C-axis Drude plasma energy, lattice parameter a and electron–phonon coupling constant for a set of crystals of space group P-3m1 that contain carbon

For 10 crystals of space group P-3m1 that contain carbon we computed the c-axis Drude plasma energy, lattice parameter a and electron–phonon coupling constant at the PBEsol level in the unnamed code. The results are given in the following table.

| crystal | c-axis Drude plasma energy (eV) | a (Å) | electron–phonon coupling λ |
|---|---|---|---|
| Zr2PC | 3.6 | 3.41 | 1.3 |
| WMoC2 | 3.9 | 2.89 | 0.4 |
| Zr3C2N | 4.3 | 3.28 | 0.3 |
| Ti2VC3 | 4.3 | 2.99 | 0.5 |
| VWC2 | 5.0 | 2.88 | 0.7 |
| Zr2TaC3 | 5.2 | 3.24 | 0.5 |
| ZrNb2C3 | 5.4 | 3.20 | 0.6 |
| Ti2TaC3 | 5.4 | 3.08 | 0.4 |
| Zr2CN | 5.6 | 3.21 | 0.5 |
| ZrTa2C3 | 6.4 | 3.19 | 0.6 |

For the electron–phonon coupling constant, the range runs from 0.3 for Zr3C2N up to 1.3 for Zr2PC. We see no clear link between the c-axis Drude plasma energy and the electron–phonon coupling constant for these crystals.